Each of the 6 crystals that contain antimony below is given with its Debye temperature and Young's modulus. These were calculated with PET-OMat-S in UPET 0.3.1.

```
crystal               elastic Debye temperature (K)  Young's modulus (GPa)
K6NbSbSe8 (R3)                                153.2                     19
BiSb3Te3Se3 (Cm)                              155.9                     33
In6SbAs5 (P3m1)                               221.9                     60
MnNi2Sb (Pm-3m)                               244.3                     74
YSb (NiAs type)                               261.2                     87
VRuSb (half-Heusler)                          273.9                    106
```

Of these crystals, VRuSb has the highest Debye temperature, at 273.9 K. K6NbSbSe8 has the lowest Debye temperature, at 153.2 K. Ranking the crystals by Young's modulus gives the same list as ranking them by Debye temperature.